### Cohesive energies of crystals that contain oxygen

This table gives 7 crystals that contain oxygen with their cohesive energies, calculated in VASP 6.6.1 with Hartree-Fock. The input structures are r2SCAN+rVV10 relaxed structures. The mean atomic mass is fixed by the formula and is not a result of the runs.

| crystal | structure | cohesive energy (eV/atom) | mean atomic mass (u) |
|---|---|---|---|
| SrO | P4/nmm | 2.952 | 51.81 |
| CO2 | P4_2/mnm | 3.534 | 14.67 |
| CO2 | rutile | 3.535 | 14.67 |
| PbO | P4/nmm | 1.917 | 111.60 |
| CO2 | Cmce | 3.532 | 14.67 |
| SrPbO2 | P4mm | 2.383 | 81.70 |
| CO2 | Pbcn | 3.529 | 14.67 |

Cohesive energy tends to be lower where mean atomic mass is higher. Of all entries, CO2 (rutile) has the highest cohesive energy, 3.535 eV/atom, and PbO the lowest cohesive energy, 1.917 eV/atom.